### Volume per atom, band gap and density for crystals that contain selenium

The volume per atom, band gap and density of 12 crystals that contain selenium in this table come from SCAN calculations in VASP. The mean atomic mass is not a calculated result. It follows from the formula.

```
crystal        structure  volume per atom (Å³)  mean atomic mass (u)  band gap (eV)  density (g/cm³)
Cd4Se3S            P-43m                  27.8                  89.8          1.028              5.4
MgSe            P4_2/mnm                  27.1                  51.6          3.272              3.2
Sr2SeSO6              Pm                  14.6                  38.2          4.264              4.3
YSe          zinc blende                  32.2                  83.9          0.000              4.3
Zn3Se2S             P3m1                  21.5                  64.4          1.887              5.0
Ca2Mg4Se3S3         P2/m                  20.7                  42.5          3.083              3.4
AlAgTeSe      I2_12_12_1                  27.3                  85.4          1.481              5.2
SnPbTeSe          P4/mmm                  30.8                 133.1          0.000              7.2
LiY3TeSeS3           P-6                  36.4                  64.0          1.917              2.9
MgHgSe2            I-42d                  27.5                  95.7          1.115              5.8
Ge4Se3S             Pmmm                  21.5                  69.9          0.000              5.4
Ti8SeC2S            C222                  15.8                  43.2          0.000              4.5
```

The largest volume per atom belongs to LiY3TeSeS3 (36.4 Å³), the smallest to Sr2SeSO6 (14.6 Å³). Where the volume per atom is larger, the mean atomic mass is usually higher too.

An exception: LiY3TeSeS3 has a larger volume per atom than AlAgTeSe (36.4 Å³ against 27.3 Å³), while its mean atomic mass is lower (64.0 u against 85.4 u). YSe and MgHgSe2 likewise go against the tendency. The volume per atom of YSe is larger (32.2 Å³ against 27.5 Å³), and still its mean atomic mass is lower (83.9 u against 95.7 u). Split by whether they contain tellurium, the crystals give mean volume per atom values of 31.5 Å³ (3 crystals) and 23.2 Å³ (the rest).